# Volume per atom and density: crystals of three elements

We calculated the volume per atom and density of 11 crystals of three elements with LDA, using SIESTA. The table collects the results. Mean atomic mass is given for reference. It is determined by the formula, not computed.

| crystal | mean atomic mass (u) | volume per atom (Å³) | density (g/cm³) |
|---|---|---|---|
| YAl3N4 (C2/m) | 28.23 | 9.764 | 4.8 |
| PbTiO3 (cubic perovskite) | 60.61 | 11.815 | 8.5 |
| Nb3O7F (Cmmm) | 37.25 | 11.819 | 5.2 |
| ScVGa2 (Pmmm) | 58.84 | 15.065 | 6.5 |
| Mo2Se3S (P-6m2) | 76.81 | 18.948 | 6.7 |
| In2CuAu (P-3m1) | 122.54 | 19.320 | 10.5 |
| AgAu3Sb (P2/m) | 164.11 | 19.897 | 13.7 |
| TaSnSe4 (P-6m2) | 102.59 | 22.340 | 7.6 |
| TiTeSe (P3m1) | 84.81 | 22.617 | 6.2 |
| NbBiSe4 (Pmn2_1) | 102.96 | 25.259 | 6.8 |
| HfSnSe4 (Cmmm) | 102.18 | 25.774 | 6.6 |

- The volume per atom ranges from 9.764 Å³ for YAl3N4 up to 25.774 Å³ for HfSnSe4.
- Crystals with a larger volume per atom mostly have a higher mean atomic mass too.
- Compare HfSnSe4 and AgAu3Sb. The volume per atom of HfSnSe4 is larger, 25.774 Å³ against 19.897 Å³, but its mean atomic mass is lower: 102.18 u against 164.11 u.
- The 5 crystals that contain selenium have a mean volume per atom of 22.988 Å³. The others average 14.613 Å³.